The table below lists the maximum shift of a host atom and outward shift of the neighbours of 8 gallium vacancies in crystals that contain oxygen, calculated with PBEsol in VASP.

| crystal | crystal structure | defect | max. shift of a host atom (Å) | mean outward shift of neighbours (Å) |
|---|---|---|---|---|
| Ga2O3 | C2/m | Ga vacancy (4-fold site), cell of 29 atoms | 0.143 | 0.055 |
| Sr2VGaO6 | Fm-3m | Ga vacancy, cell of 39 atoms | 0.094 | 0.074 |
| Ga2CuAgO4 | P-6m2 | Ga vacancy, cell of 31 atoms | 0.166 | 0.131 |
| AlGaIn2O4 | P-3m1 | Ga vacancy, cell of 31 atoms | 0.146 | 0.144 |
| Ga4GeO8 | C2/m | Ga vacancy (6-fold site), cell of 25 atoms | 0.302 | 0.150 |
| ScGaCu2O4 | P-3m1 | Ga vacancy, cell of 31 atoms | 0.220 | 0.184 |
| ScAlGa2O6 | Cm | Ga vacancy (site 1 of 2), cell of 29 atoms | 0.351 | 0.230 |
| GaInAg2O4 | P2/m | Ga vacancy, cell of 31 atoms | 0.381 | 0.325 |

The Ga vacancy in GaInAg2O4 has the largest maximum shift of a host atom, 0.381 Å, and the Ga vacancy in Sr2VGaO6 the smallest, 0.094 Å. Compare the outward shift of the neighbours and maximum shift of a host atom columns: a larger outward shift of the neighbours tends to go with a larger maximum shift of a host atom. Not every pair follows this. For the Ga vacancy in Sr2VGaO6 and the Ga vacancy in Ga2O3 the outward shift of the neighbours is 0.074 Å and 0.055 Å, and the maximum shift of a host atom is 0.094 Å and 0.143 Å, so the Ga vacancy in Sr2VGaO6 has the larger outward shift of the neighbours but the smaller maximum shift of a host atom.